Listed below are the densities of states near the Fermi level of 17 crystals of three elements, as calculated with revTPSS using VASP 6.6.1. All calculations were performed on structures previously relaxed with r2SCAN. Unlike the other columns, the mean atomic mass is not obtained from the calculations but from the formula of each crystal.

```
crystal            DOS within 0.2 eV of the Fermi level (states/eV per atom)  mean atomic mass (u)
Nb2CuRu (P4/mmm)                                                        0.80                 87.61
HfRhGe (P-62m)                                                          0.65                118.01
LaCo2B2 (I4/mmm)                                                        0.44                 55.68
Hf5B4N (R-3m)                                                           0.38                 94.97
Ga2TeS (P4/mmm)                                                         0.34                 74.78
HfRu2Si2 (I4/mmm)                                                       0.34                 87.36
CaCu2Sn2 (I4/mmm)                                                       0.33                 80.92
MnHO2 (Cmcm)                                                            0.33                 21.99
HfGa2Ag (P4/mmm)                                                        0.32                106.45
Ti2Ta3C5 (C2/m)                                                         0.30                 69.86
Zn2CdSb2 (P-3m1)                                                        0.25                 97.34
Cd2AsBr (P-6m2)                                                         0.23                 94.91
AuBiSe2 (R-3m)                                                          0.22                140.97
ZrSnSe4 (Cmmm)                                                          0.17                 87.64
Ru2SiGe (P4/mmm)                                                        0.16                 75.71
Na6CdSn2 (C2/m)                                                         0.14                 54.20
GaIn3Sb4 (R3m)                                                          0.04                112.65
```

Of the crystals listed, Nb2CuRu has the highest density of states near the Fermi level (0.80 states/eV per atom) and GaIn3Sb4 the lowest density of states near the Fermi level (0.04 states/eV per atom). The mean atomic mass does not follow the density of states near the Fermi level in any clear way for these crystals.